# Films with (001) faces compared by ionisation energy and mean nearest-neighbour distance

For 12 films with (001) faces, the table gives the ionisation energy and mean nearest-neighbour distance that r2SCAN calculations in the unnamed plane-wave code yield.

| crystal | crystal structure | film | ionisation energy (eV) | mean nearest-neighbour distance (Å) |
|---|---|---|---|---|
| BaO(001) | rock salt | 8.2 Å | 3.19 | 2.685 |
| YSc2N3(001) | Cmcm | 4.7 Å | 3.20 | 2.136 |
| LaAs2(001) | P2_1/c | 15.2 Å | 3.64 | 2.668 |
| Ba2HfO4(001) | I4/mmm | 6.7 Å | 3.76 | 2.309 |
| Rh2WO6(001) | P4_2/mnm | 13.5 Å | 4.28 | 1.925 |
| RuS2(001) | Pa-3 | 11.2 Å | 5.18 | 2.224 |
| AgCl(001) | – | 11 Å, Ag at the surface | 5.80 | 2.740 |
| HfO2(001) | rutile | 9.6 Å | 6.27 | 1.971 |
| ScAl2InO6(001) | P2_1/c | 5.1 Å | 6.59 | 1.851 |
| GeSnO4(001) | P2_1/c | 7.7 Å | 7.53 | 1.856 |
| ZnMoO4(001) | P2/c | 9.7 Å | 8.05 | 1.809 |
| LiAgF4(001) | P2_1/c | 12.1 Å | 8.89 | 1.887 |

- The ionisation energy and the mean nearest-neighbour distance tend to move in opposite directions: a higher ionisation energy usually comes with a smaller mean nearest-neighbour distance.
- AgCl(001) runs against this tendency: its ionisation energy is higher than that of YSc2N3(001) (5.80 eV against 3.20 eV), yet its mean nearest-neighbour distance is larger (2.740 Å against 2.136 Å).
- Of all entries, LiAgF4(001) has the highest ionisation energy, at 8.89 eV, and BaO(001) the lowest ionisation energy, at 3.19 eV.
- Although the ionisation energy of BaO(001) (3.19 eV) almost equals that of YSc2N3(001) (3.20 eV), their mean nearest-neighbour distances differ clearly: 2.685 Å against 2.136 Å.